### Formation energy and bulk modulus of crystals of space group P-6m2 from calculation

I ran PBE calculations in the unnamed code for 14 crystals of space group P-6m2, and the table gives the formation energy and bulk modulus that came out of them.

```
crystal   formation energy (eV/atom)  bulk modulus (GPa)
MgAl7                          0.028                67.3
PtRu5                          0.007               296.9
Mg7Zn                         −0.006                38.0
LiY6In                        −0.044                39.3
Ti6GaPb                       −0.166               112.6
TaNb2C3                       −0.213               276.9
Pd2BiAs                       −0.244               101.6
ScCdSi                        −0.255                74.6
Pd2SnBi                       −0.385                93.9
Al4As2S3                      −0.453                69.5
Al4P2S3                       −0.482                79.6
La3ScGe3                      −0.716                55.6
MgZnO2                        −2.003               130.9
Ca2BrCl3                      −2.212                24.2
```

I find the highest formation energy for MgAl7, 0.028 eV/atom, and the lowest for Ca2BrCl3, −2.212 eV/atom. As far as this table goes, the bulk modulus does not follow the formation energy in any recognisable way.